The numbers below are calculated, not measured. They give volume per atom, formation energy and density for 11 crystals of space group Cm, from PBEsol runs in VASP.

<table>
<tr><th>crystal</th><th>volume per atom (Å³)</th><th>formation energy (eV/atom)</th><th>density (g/cm³)</th></tr>
<tr><td>Si11C</td><td>18.1</td><td>0.13</td><td>2.5</td></tr>
<tr><td>Mg3CdSe2S2</td><td>24.8</td><td>−1.12</td><td>3.4</td></tr>
<tr><td>Al4Sb3As</td><td>27.6</td><td>−0.17</td><td>4.1</td></tr>
<tr><td>Al3Ga4P3N4</td><td>14.3</td><td>−0.60</td><td>4.2</td></tr>
<tr><td>Mg3Zn4O7</td><td>11.9</td><td>−2.00</td><td>4.5</td></tr>
<tr><td>Zn4TeSe3</td><td>23.8</td><td>−0.58</td><td>5.5</td></tr>
<tr><td>In4Sb3As</td><td>33.0</td><td>−0.09</td><td>5.7</td></tr>
<tr><td>ZnGaAuSe3</td><td>23.6</td><td>−0.40</td><td>6.7</td></tr>
<tr><td>NbVN2</td><td>9.6</td><td>−1.33</td><td>7.5</td></tr>
<tr><td>Ti2Ta2CN3</td><td>11.8</td><td>−1.23</td><td>9.0</td></tr>
<tr><td>Zr2TaNbN4</td><td>11.1</td><td>−1.61</td><td>9.6</td></tr>
</table>

If you sort by formation energy, the volume per atom mostly rises along with it. A higher formation energy tends to mean a larger volume per atom. Si11C and Mg3CdSe2S2 go against this. Si11C has the higher formation energy of the two (0.13 eV/atom against −1.12 eV/atom), but its volume per atom is smaller: 18.1 Å³ against 24.8 Å³.